Here we present formation energy, elastic constant C44 and transverse speed of sound for 11 crystals that contain barium, all calculated with SevenNet-l3i5 in SevenNet.

| crystal | formation energy (eV/atom) | C44 (GPa) | transverse speed of sound (km/s) |
|---|---|---|---|
| BaHf2SnO6 (P4/mmm) | -2.899 | 58.83 | 3.11 |
| Ba2ScSbO6 (P4/mmm) | -2.588 | 81.95 | 3.68 |
| BaTaNO2 (P4mm) | -2.325 | 94.56 | 3.09 |
| Ba2TiTaO6 (P4/mmm) | -3.013 | 85.71 | 3.50 |
| Ba2HfPbO6 (Fm-3m) | -2.544 | 72.84 | 3.01 |
| Ba2SrTi3O9 (P-3m1) | -3.098 | 92.99 | 4.19 |
| Ba2ZrSnO6 (P4/mmm) | -2.726 | 84.89 | 3.73 |
| BaTiSe3 (P3m1) | -1.222 | 22.61 | 1.37 |
| Ba2SrSn3O9 (P-3m1) | -2.179 | 89.04 | 3.66 |
| BaTiTe3 (P6_3/mmc) | -1.131 | 4.86 | 1.14 |
| Ba2HfNbO6 (P4/mmm) | -3.055 | 69.08 | 3.34 |

As a general tendency, the transverse speed of sound is lower in crystals whose formation energy is higher. Ba2ScSbO6 and Ba2HfNbO6 go against this trend: Ba2ScSbO6 has the higher formation energy of the two (-2.588 eV/atom against -3.055 eV/atom), yet its transverse speed of sound is higher (3.68 km/s against 3.34 km/s). We see the same departure for Ba2SrSn3O9 compared with BaHf2SnO6. The formation energy is higher for Ba2SrSn3O9 (-2.179 eV/atom against -2.899 eV/atom), yet the transverse speed of sound is higher for Ba2SrSn3O9 (3.66 km/s against 3.11 km/s). At the two ends of the transverse speed of sound range sit Ba2SrTi3O9, with 4.19 km/s, and BaTiTe3, with 1.14 km/s.